Computed densities of states near the Fermi level for a set of crystals of space group P-62m

Table 1 gives calculated values of densities of states near the Fermi level for 13 crystals of space group P-62m. The calculations used WC and were run in GPAW. The crystal structures were relaxed beforehand with PBEsol. The column of mean atomic masses is derived from the formulas, not from the calculations.

| crystal | mean atomic mass (u) | DOS within 0.2 eV of the Fermi level (states/eV per atom) |
|---|---|---|
| CaCdSn | 90 | 0.140 |
| CaCdPb | 120 | 0.199 |
| Pt6SiGe2 | 149 | 0.216 |
| Pd6SiGe2 | 90 | 0.227 |
| Ni6SiGe2 | 58 | 0.316 |
| YGaSn | 92 | 0.400 |
| ZrRuSi | 73 | 0.441 |
| Ti6SiGe2 | 51 | 0.553 |
| CaAlCd | 60 | 0.580 |
| Ni2P | 49 | 0.609 |
| Ti3Ir3Si2Ge | 94 | 0.678 |
| Ru2P | 78 | 0.924 |
| La8S | 127 | 1.340 |

The mean atomic mass varies without a clear dependence on the density of states near the Fermi level. A single element is replaced by the next one down its group in the series Ni6SiGe2 0.316 states/eV per atom, Pd6SiGe2 0.227 states/eV per atom, Pt6SiGe2 0.216 states/eV per atom. Each replacement lowers the density of states near the Fermi level.